**Results for films with (110) faces: ionisation energy, electron affinity and band gap**

Using GPAW 26.7.0, HSE06@PBE calculations were carried out for 15 films with (110) faces. The table holds their calculated ionisation energy, electron affinity and band gap. The crystal structures had been relaxed with r2SCAN before these calculations.

```
crystal       crystal structure              film  ionisation energy (eV)  electron affinity (eV)  band gap (eV)
TaAlO4(110)              I4_1md             6.9 Å                     9.2                     3.8            5.4
Li2SiO3(110)             Cmc2_1             4.6 Å                     7.8                     2.0            5.8
RbNaF2(110)              P4/mmm             5.3 Å                     7.2                     0.8            6.3
HfO2(110)              I4_1/amd             4.2 Å                     6.6                     2.1            4.5
AlN(110)            zinc blende             4.7 Å                     6.0                     3.2            2.9
Cd2TeSe(110)             Pmn2_1             8.0 Å                     5.9                     4.2            1.7
GaP(110)            zinc blende             9.7 Å                     5.8                     4.1            1.7
AlAs(110)           zinc blende            12.1 Å                     5.7                     4.0            1.7
AgInTe2(110)              I-42d             6.8 Å                     5.7                     4.1            1.6
BAs(110)            zinc blende            15.2 Å                     5.4                     4.4            1.1
SrMgSe2(110)             P4/mmm             5.9 Å                     5.3                     3.0            2.3
GaAs(110)           zinc blende            10.1 Å                     5.3                     3.9            1.4
SiGe(110)           zinc blende  11.7 Å, H-capped                     4.8                     3.2            1.6
BaSe(110)             rock salt            11.6 Å                     4.3                     2.0            2.4
C(110)                  diamond   6.3 Å, H-capped                     3.9                     0.8            3.0
```

The 3 crystals that contain arsenic had a mean electron affinity of 4.1 eV. The others had a mean of 2.8 eV. In general, the band gap was smaller where the electron affinity was larger. TaAlO4(110) and BaSe(110) went against this tendency. TaAlO4(110) had the larger electron affinity (3.8 eV against 2.0 eV), yet its band gap (5.4 eV) was larger than that of BaSe(110) (2.4 eV).